This table covers 18 crystals that contain tellurium. The columns give formation energy, density of states near the Fermi level and mean nearest-neighbour distance, calculated with r2SCAN+D3(BJ) using VASP. The mean atomic mass comes directly from the formula, not from the calculations.

| crystal | formation energy (eV/atom) | DOS within 0.2 eV of the Fermi level (states/eV per atom) | mean nearest-neighbour distance (Å) | mean atomic mass (u) |
|---|---|---|---|---|
| NaGaTeSe (P6_3mc) | −0.21 | 0.9 | 2.74 | 74.82 |
| YNbTe2Se2 (P-6m2) | −0.93 | 0.9 | 2.82 | 99.16 |
| TaWTe2Se2 (P-6m2) | −0.42 | 0.6 | 2.66 | 129.66 |
| Cu2TeS (P4mm) | −0.14 | 0.6 | 2.36 | 71.69 |
| PtTeSe (P6_3mc) | −0.07 | 0.5 | 2.63 | 133.88 |
| HfTaTe2S2 (P2/m) | −1.10 | 0.4 | 2.59 | 113.13 |
| Ga3SbTe6 (R3m) | −0.19 | 0.3 | 2.82 | 109.65 |
| ReMoTe2S2 (P-6m2) | −0.31 | 0.3 | 2.55 | 100.25 |
| HfTiTe2Se2 (Pm) | −1.16 | 0.3 | 2.65 | 106.58 |
| HfPtTe4 (P2/m) | −0.59 | 0.3 | 2.75 | 147.33 |
| TiPtTe2S2 (P2/m) | −0.76 | 0.2 | 2.51 | 93.71 |
| ZrSnTe4 (P-3m1) | −0.60 | 0.2 | 2.92 | 120.06 |
| In2Te3 (R-3m) | −0.37 | 0.2 | 2.93 | 122.49 |
| In3SbTe6 (R3m) | −0.32 | 0.2 | 2.95 | 123.18 |
| TiPtTe2Se2 (Cm) | −0.75 | 0.2 | 2.54 | 109.35 |
| ZrPt2Te3Se3 (Cm) | −0.69 | 0.2 | 2.59 | 122.34 |
| SnTeSe (P2_1/m) | −0.26 | 0.1 | 2.80 | 108.43 |
| AlBiSb2Te6 (R3m) | −0.22 | 0.0 | 2.97 | 124.51 |

Between the mean nearest-neighbour distance and the formation energy, this table shows no clear connection. PtTeSe and HfTiTe2Se2 have nearly the same mean nearest-neighbour distance, 2.63 Å and 2.65 Å. Their formation energy differs clearly: −0.07 eV/atom against −1.16 eV/atom.